Crystals of four elements: band gaps

For this exercise, 11 crystals of four elements were calculated with PBEsol in the unnamed code, and the table gives their band gaps. No calculation is needed for the mean atomic mass, which is determined by the formula alone.

```
crystal,mean atomic mass (u),band gap (eV)
H6C2SO2 (Cmcm),8.6,6.14
SrVHO2 (P4/mmm),34.3,0.00
SrLaAlO4 (I4mm),45.4,3.01
LaTiO2N (Pmma),46.6,0.74
BaAlSiH (P3m1),48.4,0.66
Sr2CrOsO6 (R-3),51.3,0.17
SrTaNO2 (Ama2),62.9,1.15
La2CuSbS5 (Ima2),69.3,1.35
Ba3ZnN2O (P4/mmm),74.5,0.33
BaMgSbF (P4/nmm),75.6,1.16
SnGe4Te4Se (R3m),99.9,0.41
```

In this table, the band gap and the mean atomic mass show no clear relation. The band gap ranges from 0.00 eV for SrVHO2 up to 6.14 eV for H6C2SO2. Measured band gaps are usually larger than those obtained with PBEsol.